Table of density of states near the Fermi level and distance to the site's neighbours for point defects in crystals that contain sulfur

Included here are 15 point defects in crystals that contain sulfur, each with its density of states near the Fermi level and distance to the site's neighbours. The calculations were carried out in VASP 6.6.1 at the PBE+D3(BJ) level.

| crystal | crystal structure | defect | DOS within 0.4 eV of the Fermi level (states/eV per atom) | mean distance to neighbours (Å) |
|---|---|---|---|---|
| TaMo3S8 | Pmm2 | P-doped, cell of 24 atoms | 0.297 | 2.45 |
| TiSeS | P-3m1 | P-doped, cell of 24 atoms | 0.286 | 2.45 |
| TaS2 | R-3m | As-doped, cell of 24 atoms | 0.441 | 2.60 |
| NbWSe2S2 | P3m1 | Cl-doped, cell of 24 atoms | 0.290 | 2.55 |
| TaMoS4 | P-6m2 | 6.25% Cl, −1% biaxial strain in the (0001) plane | 0.246 | 2.53 |
| TaWSe2S2 | P3m1 | Br-doped, cell of 24 atoms | 0.255 | 2.61 |
| ReMoSn2S8 | Pmm2 | Sb-doped, cell of 24 atoms | 0.343 | 2.65 |
| NbMoSe2S2 | P-6m2 | P-doped, cell of 24 atoms | 0.409 | 2.43 |
| TaMoTe2S2 | P-6m2 | W-doped, cell of 24 atoms | 0.510 | 2.43 |
| ZrHfNbS6 | Cm | 16.7% P | 0.181 | 2.52 |
| ReWSeS3 | P3m1 | 8.33% P | 0.214 | 2.40 |
| TiSnSe2S2 | P2/m | Nb-doped, cell of 24 atoms | 0.318 | 2.50 |
| Zr2Te2SeS | P3m1 | As-doped, cell of 24 atoms | 0.394 | 2.62 |
| TaWSe3S | P3m1 | Sb-doped, cell of 24 atoms | 0.266 | 2.74 |
| ReMo3S8 | Pmm2 | Sc-doped, cell of 24 atoms | 0.471 | 2.47 |

No consistent link between density of states near the Fermi level and distance to the site's neighbours is apparent in these data. Across the set, distance to the site's neighbours ranges from 2.40 Å for ReWSeS3 with 8.33% P to 2.74 Å for Sb-doped TaWSe3S.